### The mean nearest-neighbour distance, density and band gap of crystals that contain oxygen

Calculations with AM05 in SIESTA yield the mean nearest-neighbour distance, density and band gap of the 15 crystals that contain oxygen in the table.

\begin{tabular}{lrrrr}
\hline
crystal & structure & mean nearest-neighbour distance (Å) & density (g/cm³) & band gap (eV) \\
\hline
CdSn3O4 & P3m1 & 2.22 & 5.90 & 0.54 \\
Li2TaNbO6 & Amm2 & 1.90 & 4.49 & 3.32 \\
KRuO4 & I4\_1/a & 1.92 & 3.21 & 0.00 \\
Y2TaNbO8 & Immm & 2.02 & 6.09 & 2.23 \\
Ti2SnO6 & C2 & 1.83 & 3.03 & 3.43 \\
TiSnPb2O6 & P4/mmm & 2.14 & 8.65 & 1.85 \\
Ga2O3 & R3m & 1.96 & 5.95 & 1.76 \\
TiO2 & P6\_222 & 1.81 & 2.25 & 3.39 \\
Zn4S3O & Pm-3m & 2.43 & 5.42 & 0.00 \\
HfGeO4 & P-42\_1m & 1.95 & 7.87 & 2.17 \\
Ag2PdSnO4 & I-4m2 & 2.14 & 8.21 & 0.00 \\
KLaZrTiO6 & I-4 & 2.10 & 5.39 & 2.60 \\
Ga2CdO4 & I-4 & 1.91 & 5.18 & 1.77 \\
V2Mn2O7 & C2/m & 1.80 & 4.02 & 0.15 \\
CoAsO3 & P4mm & 1.89 & 5.79 & 0.00 \\
\hline
\end{tabular}

Of the crystals listed, Zn4S3O has the largest mean nearest-neighbour distance, at 2.43 Å, and V2Mn2O7 the smallest mean nearest-neighbour distance, at 1.80 Å. As a tendency, crystals whose density is higher also have a larger mean nearest-neighbour distance. The tendency does not hold for HfGeO4 and Zn4S3O: the density of HfGeO4 is higher (7.87 g/cm³ against 5.42 g/cm³), but its mean nearest-neighbour distance, 1.95 Å, is smaller than that of Zn4S3O, 2.43 Å. Some of these crystals exist only on paper, and calculations of this kind cannot show whether all of them can be made.